For 7 crystals that contain lanthanum, the following table gives the mean nearest-neighbour distance, formation energy and minimum direct gap as calculated with PBEsol in the unnamed code.

| crystal | structure | mean nearest-neighbour distance (Å) | formation energy (eV/atom) | minimum direct gap (eV) |
|---|---|---|---|---|
| LaYSc2O6 | P4/mmm | 2.1547 | -3.28 | 2.53 |
| La2TiZnO6 | Fm-3m | 2.0902 | -2.96 | 2.61 |
| La2NbVO8 | I-4 | 1.9016 | -3.12 | 3.22 |
| LaLuSc2O6 | R32 | 2.1026 | -3.52 | 3.76 |
| Cs2LiLaBr6 | Fm-3m | 2.9606 | -1.99 | 3.95 |
| La2LuYO6 | Pm | 2.2534 | -3.50 | 4.07 |
| LaTaO4 | Pmn2_1 | 1.9613 | -3.08 | 4.25 |

Comparing the formation energy with the minimum direct gap, we see no consistent pattern in this table. The formation energy is highest for Cs2LiLaBr6, at -1.99 eV/atom, and lowest for LaLuSc2O6, at -3.52 eV/atom. Although La2NbVO8 and LaTaO4 share almost the same formation energy (-3.12 eV/atom and -3.08 eV/atom), their minimum direct gap is clearly different, 3.22 eV and 4.25 eV.